## Table of electron affinity, band gap, ionisation energy and mean nearest-neighbour distance: sheets that contain oxygen

This table holds electron affinity, band gap, ionisation energy and mean nearest-neighbour distance of 9 sheets that contain oxygen. Each value is a PBE result from VASP.

```
crystal  electron affinity (eV)  band gap (eV)  ionisation energy (eV)  mean nearest-neighbour distance (Å)
ZnO                       3.611            0.7                   4.284                                 2.02
MoO2                      5.771            0.9                   6.684                                 2.04
Bi2Se2O                   4.260            1.0                   5.306                                 2.61
CdPO3                     6.253            1.4                   7.607                                 1.73
WO2                       5.021            1.4                   6.391                                 2.06
Cu2SO4                    3.368            2.1                   5.481                                 1.60
Hg2MoO4                   4.694            2.3                   6.944                                 1.92
GeO2                      5.328            3.1                   8.393                                 1.79
ZrMo2O8                   5.572            3.2                   8.796                                 1.79
```

Mostly, the ionisation energy is higher in crystals whose band gap is larger. The tendency does not always hold. For Cu2SO4, the band gap is larger than for MoO2 (2.1 eV against 0.9 eV), and still its ionisation energy is lower (5.481 eV against 6.684 eV).